## Films with (11-20) faces that contain chlorine: computed band gap and mean nearest-neighbour distance

The table below lists the band gap and mean nearest-neighbour distance of 6 films with (11-20) faces that contain chlorine, calculated with PBEsol in SIESTA 5.4.2.

```
crystal	crystal structure	film	band gap (eV)	mean nearest-neighbour distance (Å)
Ca2NCl(11-20)	P-3m1	3.6 Å	1.34	2.293
Li4BrCl3(11-20)	R-3m	3.7 Å	5.19	2.351
LuScPCl(11-20)	R3m	7.6 Å	0.00	2.581
Cs2TiPCl(11-20)	P-6m2	6.4 Å	0.17	2.957
RbBa2PCl2(11-20)	P-6m2	6.7 Å	0.56	3.044
Cs3BrCl2(11-20)	P-3m1	9.9 Å	4.37	3.350
```

In this set of crystals, mean nearest-neighbour distance and band gap do not appear to be related in any clear way. In terms of mean nearest-neighbour distance, Cs3BrCl2(11-20) comes out on top with 3.350 Å, and Ca2NCl(11-20) at the bottom with 2.293 Å.